Using MS2 in VASP, mean nearest-neighbour distance and density of states near the Fermi level were calculated for 10 crystals that contain iridium, and the table gives the results.

```
crystal    structure  mean nearest-neighbour distance (Å)  DOS within 0.2 eV of the Fermi level (states/eV per atom)
Al2CoIr       I4/mmm                                2.523                                                        0.3
IrSi       CsCl type                                2.575                                                        1.1
Ir2Ru           Amm2                                2.670                                                        1.0
Ir3Mo     Cu3Au type                                2.719                                                        0.8
IrSn2       fluorite                                2.740                                                        0.4
TaIr3     Cu3Au type                                2.742                                                        0.3
LiIn2Ir      Heusler                                2.787                                                        0.4
CaIr2    cubic Laves                                2.803                                                        0.9
YIr2     cubic Laves                                2.805                                                        0.6
SrIr2    cubic Laves                                2.863                                                        1.0
```

Looking at the mean nearest-neighbour distance alone, the range runs from 2.523 Å for Al2CoIr to 2.863 Å for SrIr2. Across the table, the density of states near the Fermi level and the mean nearest-neighbour distance vary without a clear connection.